# Computed volume per atom, formation energy and density of crystals that contain oxygen

The table lists the volume per atom, formation energy and density of 12 crystals that contain oxygen, calculated with r2SCAN in GPAW.

```
crystal     structure  volume per atom (Å³)  formation energy (eV/atom)  density (g/cm³)
MgHfO3            R3c                  11.4                     -3.4344             7.31
KTaO3            Cmcm                  19.9                     -2.6547             4.47
Al3WMo2O12       C2/m                  10.0                     -2.6248             5.98
K2ZrMoO6       P4/mmm                  13.2                     -2.5616             4.55
Ta2CuO6      P4_2/mnm                  11.4                     -2.5206             8.42
WO3            P2_1/c                  13.2                     -2.3289             7.29
SnSiO4           Cmmm                   9.9                     -2.2112             5.92
TiGe4SnO12         C2                  13.2                     -1.9932             4.52
CsKHfH6O6          R3                  11.8                     -1.7744             4.23
GePbO4           Cmmm                  11.6                     -1.3066             8.23
CoCuO2           R-3m                   9.9                     -1.0794             6.51
BiO2         fluorite                  13.5                     -0.9039             9.89
```

The density is highest for BiO2, with 9.89 g/cm³, and lowest for CsKHfH6O6, with 4.23 g/cm³. In these crystals, the formation energy and the density do not appear to be related in any clear way.